I calculated the mean nearest-neighbour distance, formation energy and density for 12 crystals of four elements with SevenNet-l3i5, using SevenNet 0.13.0, and put the results in the table below. The mean atomic mass isn't a calculated result. It follows directly from the formula.

```
crystal     structure  mean nearest-neighbour distance (Å)  formation energy (eV/atom)  mean atomic mass (u)  density (g/cm³)
LaScTi2O6          Cm                               2.0219                      −3.033                  37.6             4.98
HfTiSi2O8        Imm2                               1.8105                      −2.818                  34.2             5.76
Ba3Ti2SnO9     P4/mmm                               2.1870                      −2.781                  51.4             6.25
Ce2TaPO8           Cm                               1.9110                      −2.758                  51.7             6.92
KZr2BiO6         Amm2                               2.1595                      −2.559                  52.7             5.81
LuScBi2O6        P3m1                               2.2659                      −2.262                  73.4             8.76
CaSn2PbO6        Pmm2                               2.1405                      −1.731                  58.1             6.87
MgZn2CdO4          P1                               2.0190                      −1.612                  41.4             5.13
MgZn2CdO4        Amm2                               2.0163                      −1.583                  41.4             4.89
SrCaCu2S4      P4/mmm                               2.5062                      −1.030                  47.9             3.89
ZrCrN2Cl         F222                               2.0469                      −0.696                  41.3             4.54
GaCoCuSb       Pmc2_1                               2.4661                      −0.071                  78.5             8.26
```

As a rule, a higher mean atomic mass goes along with a higher density in this table, though it doesn't hold for every pair. It doesn't hold for SrCaCu2S4 and HfTiSi2O8. With 47.9 u against 34.2 u, SrCaCu2S4 has the higher mean atomic mass of the two, yet its density (3.89 g/cm³) is lower than that of HfTiSi2O8 (5.76 g/cm³). For SrCaCu2S4 the atoms are heavier than for HfTiSi2O8, but the volume per atom is larger as well (20.458 Å³ against 9.869 Å³). Density is the ratio of mass to volume, and here the volume wins, so SrCaCu2S4 ends up less dense.